Below are the minimum direct gap, effective hole mass and maximum zone-centre phonon frequency without LO shift for 17 crystals that contain calcium, calculated with PBEsol as implemented in VASP 6.6.1.

| crystal | structure | minimum direct gap (eV) | hole mass (mₑ) | max. phonon at Γ, no LO shift (cm⁻¹) |
|---|---|---|---|---|
| CaCO3 | R-3c | 5.097 | 2.457 | 1432 |
| CaO | rock salt | 3.899 | 0.815 | 276 |
| CaI2 | Pnnm | 3.334 | 0.633 | 194 |
| Ca6SnO8 | Fm-3m | 3.250 | 1.047 | 522 |
| CaHfMoO6 | P312 | 2.845 | 4.365 | 744 |
| Na3CaYSe4 | P-43m | 2.667 | 1.129 | 263 |
| CaZnO2 | Cmmm | 1.911 | 3.708 | 570 |
| Ca2AsI | R-3m | 1.682 | 0.545 | 230 |
| CaHfN2 | P4/nmm | 1.673 | 0.578 | 756 |
| CaZn3SeS3 | P3m1 | 1.667 | 0.463 | 364 |
| CaBe2As2 | P-3m1 | 1.321 | 0.214 | 469 |
| CaAlSbO | P6_3mc | 1.292 | 0.290 | 756 |
| CaZnO2 | P-6m2 | 1.171 | 1.122 | 526 |
| CaZnTe2 | R-3m | 1.060 | 0.334 | 193 |
| Ca3Sb2 | P-3m1 | 0.934 | 0.263 | 188 |
| Ca2ZrSnS6 | P2_1/c | 0.711 | 0.556 | 364 |
| Ca3SbN | Pm-3m | 0.314 | 0.138 | 320 |

As a rough rule in this table, the minimum direct gap is larger for crystals whose effective hole mass is larger, although not every pair follows it. This does not hold for CaZnO2 (Cmmm) and CaO: the effective hole mass of CaZnO2 (Cmmm) is larger (3.708 mₑ compared with 0.815 mₑ), but its minimum direct gap is smaller, 1.911 eV against 3.899 eV. The 7 crystals that contain oxygen have a mean effective hole mass of 1.972 mₑ, against 0.485 mₑ for the rest.